# Formation energy and minimum direct gap of crystals that contain silicon

Below are formation energy and minimum direct gap of 10 crystals that contain silicon. All values come from r2SCAN calculations in GPAW.

| crystal | structure | formation energy (eV/atom) | minimum direct gap (eV) |
|---|---|---|---|
| Si3Ge2Sn | P3m1 | 0.09 | 0.472 |
| SiGe2 | C2/c | 0.01 | 0.880 |
| SiGe4 | C2/m | 0.01 | 1.058 |
| HfSi2C3 | P3m1 | -0.16 | 0.838 |
| Cu2HgSiS4 | Pmn2_1 | -0.52 | 0.774 |
| SnSiO4 | P2_12_12 | -2.18 | 3.397 |
| SiO2 | P3_221 | -2.93 | 6.872 |
| SiO2 | P3_121 | -2.94 | 6.872 |
| TiSiO4 | P2 | -3.04 | 4.513 |
| Al2SiO5 | C2/c | -3.07 | 6.965 |

- The highest formation energy is found for Si3Ge2Sn and the lowest formation energy for Al2SiO5, at 0.09 eV/atom and -3.07 eV/atom.
- Crystals with a larger minimum direct gap mostly have a lower formation energy.
- Against this tendency, SiGe4 has a larger minimum direct gap than Cu2HgSiS4 (1.058 eV against 0.774 eV) and still a higher formation energy (0.01 eV/atom against -0.52 eV/atom).
- The 5 crystals that contain oxygen have a mean formation energy of -2.83 eV/atom, the others one of -0.11 eV/atom.